# Table of density and lattice parameter a for crystals of space group P-43m that contain selenium

This table gives calculated density and lattice parameter a for 12 crystals of space group P-43m that contain selenium. The method is PBE, and the program is VASP 6.6.1. The mean atomic mass in the table follows from the formula alone and needs no calculation.

```
crystal   mean atomic mass (u)  density (g/cm³)  a (Å)
Be4Se                    23.00              3.0   4.00
B7Se                     19.33              3.5   4.20
GaSe4                    77.12              5.4   4.93
Be4Se3                   38.99              3.7   4.94
AsSe4                    78.16              5.4   4.94
Mg4Se                    35.24              2.2   5.11
Si4Se3                   49.89              4.1   5.20
ZnBe3Se4                 51.04              4.4   5.36
WSe4                     99.94              5.1   5.45
TiMoSe4                  76.62              4.6   5.49
Ge4Se3                   75.35              5.1   5.55
Cd4Se3S                  89.83              5.2   6.14
```

- There is a tendency for the mean atomic mass to be higher in crystals whose density is higher.
- GaSe4 and WSe4 go against the tendency. With 5.4 g/cm³ against 5.1 g/cm³, the density of GaSe4 is higher, while its mean atomic mass, 77.12 u, is lower than that of WSe4, 99.94 u.
- Volume per atom: 32.4 Å³ for WSe4, 23.9 Å³ for GaSe4. This explains why WSe4 is less dense than GaSe4 even with the heavier atoms, because density is mass per atom divided by volume per atom.